The unnamed code was used with PBE to calculate lattice parameter b and band gap. The calculations cover 16 crystals of space group P1 that contain sulfur. The table below gives the results. Unlike the other values, the mean atomic mass requires no calculation. The formula determines it.

```
crystal         b (Å)  mean atomic mass (u)  band gap (eV)
Sn4S3O5          5.72                    54            0.2
Sn4S7O           6.22                    60            0.0
Si3SnSe7S        6.34                    66            1.8
AlGaIn2SeS5      6.45                    57            0.5
Si2Sn2Se7S       6.49                    73            1.6
AlGaIn2Se4S2     6.63                    71            0.0
Na3LiFe4S8       6.64                    35            0.6
SiSn3Se7S        6.65                    81            1.5
Li4Ge2Se5S       6.91                    50            1.6
Ga2TeS2          7.15                    66            1.0
Ga4Te5S          7.34                    95            0.5
Hf2Sn2TeSe2S5    7.54                    87            0.0
HfSn3TeSe2S5     7.61                    82            0.0
Zn3Cd8HgSe10S2   8.53                    90            0.5
ZnCd4HgSe5S      8.60                    95            0.4
ZnCd8Hg3Se10S2   8.67                   101            0.2
```

The largest lattice parameter b in the table is that of ZnCd8Hg3Se10S2, 8.67 Å. The smallest is that of Sn4S3O5, 5.72 Å. In this table, a higher mean atomic mass tends to go with a larger lattice parameter b. The tendency has exceptions. Si3SnSe7S and Li4Ge2Se5S are an example of an exception. Although the mean atomic mass of Si3SnSe7S is higher, at 66 u against 50 u, its lattice parameter b is smaller, at 6.34 Å against 6.91 Å. The comparison of Sn4S7O with Na3LiFe4S8 gives another exception. Sn4S7O reaches the higher mean atomic mass of the two, with 60 u for Sn4S7O and 35 u for Na3LiFe4S8. For lattice parameter b, the value of Sn4S7O is smaller, with 6.22 Å for Sn4S7O and 6.64 Å for Na3LiFe4S8. The mean lattice parameter b is 8.60 Å for the 3 crystals that contain cadmium and 6.75 Å for all others.